Computed formation energy, volume per atom and density for crystals that contain nitrogen

The table below gives formation energy, volume per atom and density for 13 crystals that contain nitrogen. All values were obtained from SevenNet-0 calculations carried out in SevenNet.

```json
[
  {"crystal": "Al2Ga3InAs5N (Cm)", "formation energy (eV/atom)": -0.256, "volume per atom (Å³)": 22.6, "density (g/cm³)": 4.69},
  {"crystal": "AlIn5As3N3 (Cm)", "formation energy (eV/atom)": -0.058, "volume per atom (Å³)": 20.7, "density (g/cm³)": 5.79},
  {"crystal": "CuCSN (P6_3mc)", "formation energy (eV/atom)": 0.094, "volume per atom (Å³)": 17.5, "density (g/cm³)": 2.89},
  {"crystal": "ScInN2 (P3m1)", "formation energy (eV/atom)": -0.833, "volume per atom (Å³)": 15.3, "density (g/cm³)": 5.11},
  {"crystal": "CdSiN2 (Pna2_1)", "formation energy (eV/atom)": -0.584, "volume per atom (Å³)": 12.2, "density (g/cm³)": 5.73},
  {"crystal": "YScAlN3 (I4mm)", "formation energy (eV/atom)": -1.434, "volume per atom (Å³)": 12.0, "density (g/cm³)": 4.69},
  {"crystal": "ScGa2In3N6 (C2/m)", "formation energy (eV/atom)": -0.199, "volume per atom (Å³)": 11.9, "density (g/cm³)": 7.15},
  {"crystal": "ZrHf3N4 (Pm-3m)", "formation energy (eV/atom)": -1.766, "volume per atom (Å³)": 11.8, "density (g/cm³)": 11.97},
  {"crystal": "Sc5InN6 (C2/m)", "formation energy (eV/atom)": -1.605, "volume per atom (Å³)": 11.7, "density (g/cm³)": 5.01},
  {"crystal": "Hf2TaNbN4 (Pmm2)", "formation energy (eV/atom)": -1.427, "volume per atom (Å³)": 11.3, "density (g/cm³)": 12.63},
  {"crystal": "TaVN2 (P-6)", "formation energy (eV/atom)": -0.860, "volume per atom (Å³)": 10.6, "density (g/cm³)": 10.15},
  {"crystal": "TiNbCN (R3m)", "formation energy (eV/atom)": -1.102, "volume per atom (Å³)": 10.6, "density (g/cm³)": 6.55},
  {"crystal": "ZrTiMo4N6 (P-3m1)", "formation energy (eV/atom)": -0.769, "volume per atom (Å³)": 10.6, "density (g/cm³)": 7.95}
]
```

The density ranges from 2.89 g/cm³ for CuCSN to 12.63 g/cm³ for Hf2TaNbN4. As a rule, though not without exceptions, the crystals with the larger volumes per atom show the lower densities. Compared with YScAlN3, AlIn5As3N3 has a larger volume per atom (20.7 Å³ versus 12.0 Å³) but a density that is higher (5.79 g/cm³ versus 4.69 g/cm³), contrary to the general tendency. Density is the mean atomic mass divided by the volume per atom. Compared with YScAlN3, AlIn5As3N3 has the larger volume per atom but also the heavier atoms, 72.32 u against 33.81 u on average. The larger mass is what makes AlIn5As3N3 the denser crystal. ZrHf3N4 and TiNbCN also depart from the trend. Although ZrHf3N4 has the larger volume per atom of the two, 11.8 Å³ compared with 10.6 Å³, its density is higher, 11.97 g/cm³ against 6.55 g/cm³. For ZrHf3N4 the volume per atom is larger than for TiNbCN, yet its density is higher. The reason is the mean atomic mass, which is 85.34 u for ZrHf3N4 and 41.70 u for TiNbCN. As density is this mass divided by the volume per atom, the heavier atoms of ZrHf3N4 more than compensate for the extra volume. ScGa2In3N6 and ZrHf3N4 have nearly the same volume per atom, 11.9 Å³ and 11.8 Å³, but clearly different densities, 7.15 g/cm³ and 11.97 g/cm³.